Data on density and volume per atom for crystals that contain thallium

We report the calculated density and volume per atom of 8 crystals that contain thallium. All values come from PBEsol runs in VASP.

| crystal | structure | density (g/cm³) | volume per atom (Å³) |
|---|---|---|---|
| Tl2MoB2 | Imm2 | 10.650 | 16.413 |
| LiTlO2 | I4_1/amd | 8.473 | 11.921 |
| TlCuO2 | P6_3/mmc | 8.143 | 15.290 |
| GaTlTeSe | Pm | 7.252 | 27.515 |
| V2TlS2 | I4/mmm | 6.739 | 18.254 |
| Al3Tl3SbAs2P3 | P31m | 5.657 | 25.897 |
| Tl2CuAgSn4P8 | C2 | 5.588 | 24.199 |
| Rb3Ga4TlTe4Se4 | C222 | 5.491 | 29.600 |

In most cases, the density is lower where the volume per atom is larger. Compared with Tl2CuAgSn4P8, GaTlTeSe has a larger volume per atom, 27.515 Å³ against 24.199 Å³, and nevertheless a higher density, 7.252 g/cm³ against 5.588 g/cm³. Comparing GaTlTeSe with Tl2CuAgSn4P8, the former has the larger volume per atom yet the higher density. The difference in mean atomic mass, 120.17 u versus 81.43 u, explains this.